Formation energy and elastic constant C11 of crystals of three elements

Here you find 10 crystals of three elements, each with its formation energy and elastic constant C11. These numbers come from r2SCAN+rVV10 calculations run in VASP.

```
crystal,formation energy (eV/atom),C11 (GPa)
Sc2Te2Se (R-3m),-1.5554,88.34
ZrSiO4 (I-4m2),-3.1740,334.70
NiH2O2 (P-3m1),-1.1472,195.79
Ge3Te2Se (P3m1),-0.0809,102.67
B2PN (P-6m2),0.0674,459.87
MgPbO2 (P4mm),-1.9425,125.86
SnPbI4 (R-3m),-0.9004,27.84
ZrGeO4 (I-4m2),-2.7307,338.10
BaPbBi2 (P4/mmm),-0.5491,56.14
SnPbBr4 (R-3m),-1.1184,30.92
```

Looking at the elastic constant C11 column, the values range from 27.84 GPa for SnPbI4 up to 459.87 GPa for B2PN. For these crystals, the elastic constant C11 and the formation energy appear to be unrelated. Averaged over the 4 crystals that contain lead, the elastic constant C11 is 60.19 GPa. For the remaining crystals the mean is 253.25 GPa.